For 11 films that contain hydrogen, the electron affinity, minimum direct gap, ionisation energy and surface energy were calculated at the PBEsol level in Quantum ESPRESSO 7.5. The results are tabulated below.

```
crystal        crystal structure    film  electron affinity (eV)  minimum direct gap (eV)  ionisation energy (eV)  surface energy (J/m²)
CaH2(110)               fluorite   5.7 Å                    1.85                     1.27                    3.12                   0.66
AlHO2(001)                  Pa-3   4.8 Å                    2.49                     4.34                    6.82                   0.60
BaH2(010)                   Pnma  10.3 Å                    1.10                     2.71                    3.61                   0.53
LaH2F(11-20)              P6/mmm   4.1 Å                    1.75                     3.07                    4.82                   0.52
AlH3(010)                   Pnnm  11.0 Å                    3.45                     2.79                    6.19                   0.52
NaHO(010)                 P2_1/m   8.4 Å                    1.51                     2.77                    4.24                   0.42
CsRbH2(11-20)               R-3m   6.4 Å                    1.14                     1.97                    2.90                   0.26
KHS(100)                  P2_1/m   8.4 Å                    1.44                     3.00                    4.43                   0.23
AgHF2(11-20)                R-3m   3.7 Å                    3.95                     2.52                    6.46                   0.17
Cs2PtH6(110)               Fm-3m  12.5 Å                    1.47                     3.77                    5.18                   0.17
KH2N(100)               P4_2/ncm  12.4 Å                    1.48                     2.07                    3.55                   0.11
```

Sorting the entries by electron affinity did not bring any order into the surface energy. The surface energy ranged from 0.11 J/m² for KH2N(100) to 0.66 J/m² for CaH2(110).